Calculated distance to the site's neighbours and change in volume per atom are given for 14 manganese-doped crystals. The calculations were done with CHGNet 0.3.0 in the chgnet package.

```json
[
  {"crystal": "CoNiSi", "crystal structure": "half-Heusler", "defect": "Mn-doped, cell of 24 atoms", "mean distance to neighbours (Å)": 2.2930, "change in volume (%)": -0.22},
  {"crystal": "LiLa2FeO6", "crystal structure": "R-3", "defect": "Mn-doped, cell of 40 atoms", "mean distance to neighbours (Å)": 1.9171, "change in volume (%)": 0.13},
  {"crystal": "Ti2NbAl9", "crystal structure": "C2/m", "defect": "Mn-doped, cell of 36 atoms", "mean distance to neighbours (Å)": 2.7275, "change in volume (%)": -1.24},
  {"crystal": "Li2TaNbO6", "crystal structure": "R3", "defect": "Mn-doped, cell of 40 atoms", "mean distance to neighbours (Å)": 2.2217, "change in volume (%)": 0.91},
  {"crystal": "CdS", "crystal structure": "wurtzite", "defect": "Mn-doped, cell of 36 atoms", "mean distance to neighbours (Å)": 2.4249, "change in volume (%)": -1.03},
  {"crystal": "MgZn4O5", "crystal structure": "R3m", "defect": "Mn-doped, cell of 30 atoms", "mean distance to neighbours (Å)": 2.0763, "change in volume (%)": 0.82},
  {"crystal": "LiGa4Ru", "crystal structure": "P4/mmm", "defect": "Mn-doped, cell of 24 atoms", "mean distance to neighbours (Å)": 2.5701, "change in volume (%)": -0.77},
  {"crystal": "PbS", "crystal structure": "rock salt", "defect": "Mn-doped, cell of 32 atoms", "mean distance to neighbours (Å)": 2.6704, "change in volume (%)": -2.26},
  {"crystal": "MgZnO2", "crystal structure": "Pmn2_1", "defect": "Mn-doped, cell of 32 atoms", "mean distance to neighbours (Å)": 2.0781, "change in volume (%)": 0.72},
  {"crystal": "Al2CoO4", "crystal structure": "spinel", "defect": "Mn-doped, cell of 28 atoms", "mean distance to neighbours (Å)": 2.0270, "change in volume (%)": 1.00},
  {"crystal": "ScFeBi2O6", "crystal structure": "R3", "defect": "Mn-doped, cell of 40 atoms", "mean distance to neighbours (Å)": 2.0903, "change in volume (%)": 0.19},
  {"crystal": "Fe3O4", "crystal structure": "Fd-3m", "defect": "Mn-doped, cell of 28 atoms", "mean distance to neighbours (Å)": 2.0674, "change in volume (%)": 2.71},
  {"crystal": "Hf2TiC3", "crystal structure": "P-3m1", "defect": "Mn-doped, cell of 24 atoms", "mean distance to neighbours (Å)": 2.1470, "change in volume (%)": -1.53},
  {"crystal": "GaSb", "crystal structure": "zinc blende", "defect": "Mn-doped, cell of 32 atoms", "mean distance to neighbours (Å)": 2.6591, "change in volume (%)": -0.88}
]
```

- At the top of the range in distance to the site's neighbours stands Mn-doped Ti2NbAl9, with 2.7275 Å. At the bottom stands Mn-doped LiLa2FeO6, with 1.9171 Å.
- In most cases, a larger distance to the site's neighbours goes with a smaller change in volume per atom. Exceptions may occur.
- Mn-doped Li2TaNbO6 is an exception. Its distance to the site's neighbours is larger than that of Mn-doped LiLa2FeO6 (2.2217 Å against 1.9171 Å). Yet its change in volume per atom, 0.91 %, is larger than that of Mn-doped LiLa2FeO6, 0.13 %.
- A further exception is given by Mn-doped LiGa4Ru and Mn-doped Hf2TiC3. The distance to the site's neighbours of Mn-doped LiGa4Ru is larger, 2.5701 Å compared with 2.1470 Å. Its change in volume per atom, however, is larger: −0.77 % for Mn-doped LiGa4Ru, −1.53 % for Mn-doped Hf2TiC3.
- A mean distance to the site's neighbours of 2.0683 Å is obtained for the 7 crystals that contain oxygen. The remaining crystals give 2.4989 Å.